For 7 films that contain aluminium, the work function and density of states near the Fermi level were calculated with rev-vdW-DF2. The program used was CP2K. The table below shows the results. The structures used here are not relaxed with the same method. They were relaxed earlier with PBE.

| crystal | crystal structure | film | work function (eV) | DOS within 0.2 eV of the Fermi level (states/eV per atom) |
|---|---|---|---|---|
| MgAlAg2(110) | Heusler | 9.2 Å | 4.5 | 0.347 |
| Al2CuIr(110) | Cmme | 8.7 Å | 5.0 | 0.388 |
| TaNbAl6(010) | C2/m | 9.6 Å | 4.7 | 0.447 |
| AlInBi2(11-20) | R-3m | 8.5 Å | 4.4 | 0.562 |
| VAlC2(11-20) | P3m1 | 5.1 Å | 4.3 | 0.383 |
| AlIn6(100) | C2/m | 5.8 Å | 4.1 | 0.531 |
| TiAl6Mo(010) | C2/m | 9.5 Å | 4.6 | 0.549 |

Knowing the density of states near the Fermi level of a crystal in this table does not tell us much about its work function. The highest density of states near the Fermi level in the table belongs to AlInBi2(11-20) (0.562 states/eV per atom), and the lowest to MgAlAg2(110) (0.347 states/eV per atom).